Density and minimum direct gap of crystals that contain silicon

Using PBE in GPAW 26.7.0, the density and minimum direct gap were calculated for 7 crystals that contain silicon, and the results are tabulated below. PBE usually gives volumes slightly larger than measured, and so densities slightly too low.

```
crystal,structure,density (g/cm³),minimum direct gap (eV)
MgSiN2,I-42d,3.07,3.70
Si7GeC8,Pm,3.52,2.14
TiSi7C8,P3m1,3.25,1.21
Si2PbC3,I-4m2,6.45,1.12
TiSi2C3,I-4m2,3.38,0.86
Si2PbC3,Imm2,6.50,0.80
SiGe3,P-4m2,4.44,0.41
```

The highest density belongs to Si2PbC3 (Imm2) and the lowest density to MgSiN2. As a tendency, a higher density goes with a smaller minimum direct gap. For Si7GeC8 and TiSi7C8 the order is different: Si7GeC8 has the higher density (3.52 g/cm³ versus 3.25 g/cm³), while its minimum direct gap (2.14 eV) is larger than that of TiSi7C8 (1.21 eV).